# Computed effective electron mass and band gap for crystals that contain strontium

For 10 crystals that contain strontium, the table gives the effective electron mass and band gap as obtained from PBE calculations carried out with CP2K. Before these calculations, the structures were relaxed with a different method, PBEsol. The mean atomic mass in the table is not a result of the calculations but follows directly from the chemical formula.

```
crystal     structure  electron mass (mₑ)  mean atomic mass (u)  band gap (eV)
NaSr2ClO6       Fm-3m                0.54                    33          1.095
SrSn2PbO6      P4/mmm                0.22                    63          1.213
SrBi2O6         P-31m                0.37                    67          1.382
SrCaTiSnO6       P4mm                0.67                    39          1.748
BaSrZrTiO6       P4/n                0.63                    46          2.511
SrMgHfTiO6       Pmm2                0.82                    43          2.667
SrZr2PbO6       I-42m                0.49                    57          3.390
BaSrHf2O6       Fm-3m                0.46                    68          3.695
BaSrHf2O6         R3m                0.47                    68          3.698
SrY2B2O7          R32                0.59                    33          3.977
```

As a rule, though not always, a crystal with a higher mean atomic mass has a smaller effective electron mass. The trend does not hold for SrMgHfTiO6 and NaSr2ClO6. With 43 u, SrMgHfTiO6 has the higher mean atomic mass (against 33 u for NaSr2ClO6), but its effective electron mass is larger: 0.82 mₑ against 0.54 mₑ. The largest effective electron mass in the table belongs to SrMgHfTiO6 (0.82 mₑ), the smallest to SrSn2PbO6 (0.22 mₑ). The mean effective electron mass is 0.71 mₑ for the 3 crystals that contain titanium and 0.45 mₑ for all other crystals in the table.

With PBE, calculated band gaps tend to come out smaller than those found in measurements.